For 10 crystals that contain zinc I calculated the minimum direct gaps with G0W0@PBE, using VASP, and collected the results below. The geometries used here were relaxed with PBEsol first. Mean atomic mass is listed for reference. It follows from the formula.

<table>
<tr><th>crystal</th><th>mean atomic mass (u)</th><th>minimum direct gap (eV)</th></tr>
<tr><td>MgHf2ZnO6 (R3)</td><td>54.3</td><td>6.3</td></tr>
<tr><td>MgZnO2 (Pmmn)</td><td>30.4</td><td>4.9</td></tr>
<tr><td>Zn2BeS3 (P3m1)</td><td>39.3</td><td>4.1</td></tr>
<tr><td>ZnSiN2 (R-3m)</td><td>30.4</td><td>4.0</td></tr>
<tr><td>MgZnO2 (Cm)</td><td>30.4</td><td>3.7</td></tr>
<tr><td>Zn3Te2Se (I-4m2)</td><td>88.4</td><td>1.9</td></tr>
<tr><td>Zn4TeS3 (P3m1)</td><td>60.7</td><td>1.2</td></tr>
<tr><td>CaZn2As2 (P-3m1)</td><td>64.1</td><td>1.1</td></tr>
<tr><td>SrZn2As2 (P-3m1)</td><td>73.6</td><td>0.9</td></tr>
<tr><td>ZnHgSeS (Pmm2)</td><td>94.3</td><td>0.7</td></tr>
</table>

On the whole, mean atomic mass goes down as minimum direct gap goes up: where the minimum direct gap is larger, the mean atomic mass tends to be lower. MgHf2ZnO6 and ZnSiN2 go against this. MgHf2ZnO6 has the larger minimum direct gap of the two (6.3 eV against 4.0 eV), yet its mean atomic mass is higher: 54.3 u against 30.4 u.